Computed interlayer binding energy, layer spacing and band gap for sheets that contain gallium

The table below lists the interlayer binding energy, layer spacing and band gap of 6 sheets that contain gallium, calculated at the LDA level with CP2K.

```
crystal                          form  binding energy of the two layers (J/m²)  layer spacing (Å)  band gap (eV)
Ga2SeS           parallel, Se over Ga                                   0.1544               7.75            1.7
GaInTe2       turned 180°, Te over In                                   0.1572               8.57            0.8
GaInSe2       turned 180°, Se over Se                                   0.0770               8.82            1.2
ScGaS3    parallel, S over a deeper S                                   0.2122               8.90            0.0
GaSb          turned 180°, Sb over Ga                                   0.3253               9.05            0.0
GaSbSe2S      turned 180°, Se over Sb                                   0.2123               9.06            0.4
```

Of all entries, GaSbSe2S shows the largest layer spacing, 9.06 Å, and Ga2SeS the smallest, 7.75 Å. Across the table, the layer spacing generally follows the interlayer binding energy: where the interlayer binding energy is higher, the layer spacing is usually larger too. This trend does not hold for every pair, however. Of Ga2SeS and GaInSe2, Ga2SeS has the higher interlayer binding energy (0.1544 J/m² against 0.0770 J/m²), yet its layer spacing (7.75 Å) is smaller than that of GaInSe2 (8.82 Å).